The following table gives calculated values for 16 crystals that contain silicon. The density and mean nearest-neighbour distance were computed with PET-MAD-S 1.6, and all runs were performed with UPET.

```
crystal	density (g/cm³)	mean nearest-neighbour distance (Å)
YScV2Si4S4 (I4mm)	4.1	2.5637
HfSi4GeN8 (Pm)	4.8	1.7562
SiSn2Pb (P-4m2)	6.0	2.7130
NbW2Si6 (C222)	8.5	2.5500
Si11C (P3m1)	2.4	2.2353
Hf3W4Si5 (Cm)	11.8	2.5257
ZrHf2Si4SnO16 (Immm)	6.4	1.8387
HfWSi4Sn2O16 (P-4m2)	6.3	1.7040
NiSiGe (half-Heusler)	6.3	2.3928
SiGeO4 (Pc)	3.0	1.6576
NiPdSi2 (Pmc2_1)	6.9	2.3281
HfSiC2 (P3m1)	7.3	1.9835
Cu2HgSiTe3Se (Cm)	6.4	2.4904
Ba2SiGe3 (Imm2)	5.3	2.7371
Si11C (Pmm2)	2.4	2.2018
Si5Pb3 (C222)	7.1	2.6343
```

For these crystals, mean nearest-neighbour distance and density appear to vary independently of each other. For Hf3W4Si5 and Cu2HgSiTe3Se, the mean nearest-neighbour distances agree closely, at 2.5257 Å and 2.4904 Å, whereas the densities, 11.8 g/cm³ and 6.4 g/cm³, are clearly distinct. Of the crystals in the table, Ba2SiGe3 has the largest mean nearest-neighbour distance, at 2.7371 Å, and SiGeO4 the smallest, at 1.6576 Å.